**Results for the longitudinal speed of sound, transverse speed of sound and volume per atom of crystals that contain zirconium**

Using SevenNet and SevenNet-l3i5, we determined the longitudinal speed of sound, transverse speed of sound and volume per atom of 18 crystals that contain zirconium. The table summarizes these results.

| crystal | structure | longitudinal speed of sound (km/s) | transverse speed of sound (km/s) | volume per atom (Å³) |
|---|---|---|---|---|
| Zr2HfTiN2 | Pm | 5.2 | 2.02 | 15.2 |
| ZrTiSn2O6 | P4/mmm | 6.7 | 3.54 | 13.5 |
| ZrGeO3 | cubic perovskite | 6.7 | 3.31 | 14.2 |
| Zr3Ge3N8 | C2 | 6.3 | 3.23 | 13.0 |
| ZrHf2NbO8 | C2/m | 6.5 | 3.22 | 12.8 |
| Ba2ScZrO6 | Fm-3m | 6.3 | 3.41 | 15.2 |
| ZrHfN2 | C2 | 6.3 | 3.44 | 12.0 |
| ZrN | rock salt | 7.5 | 4.12 | 12.3 |
| BaSrZr2O6 | Pmn2_1 | 6.6 | 3.67 | 14.9 |
| ZrTi3Si4 | Pmc2_1 | 7.5 | 4.18 | 15.7 |
| ZrGeN2 | R-3m | 6.1 | 2.11 | 13.5 |
| ZrSnPb2O6 | Cm | 4.8 | 2.62 | 14.9 |
| Zr3Hf3AlPb | R-3 | 3.6 | 1.52 | 21.5 |
| Zr2Ti3N5 | C2/m | 8.5 | 4.73 | 10.7 |
| SrZrAg2Te4 | Cmm2 | 2.4 | 1.35 | 33.4 |
| Zr3HfO8 | C222 | 6.5 | 2.68 | 14.7 |
| ZrNbO4 | R-3m | 7.4 | 3.32 | 11.1 |
| ZrHf4SnO12 | I222 | 4.3 | 1.67 | 25.2 |

The data showed a general tendency for the transverse speed of sound to be higher where the longitudinal speed of sound was higher. One deviation concerned ZrGeO3 and ZrHfN2. Although ZrGeO3 had the higher longitudinal speed of sound, with 6.7 km/s against 6.3 km/s, its transverse speed of sound (3.31 km/s) was lower than that of ZrHfN2 (3.44 km/s).

A second deviation was observed for ZrNbO4, whose longitudinal speed of sound of 7.4 km/s exceeded the 6.6 km/s of BaSrZr2O6, and whose transverse speed of sound of 3.32 km/s was nonetheless lower than that of BaSrZr2O6 (3.67 km/s). Among these crystals, the longitudinal speed of sound was highest for Zr2Ti3N5, with 8.5 km/s, and lowest for SrZrAg2Te4, with 2.4 km/s.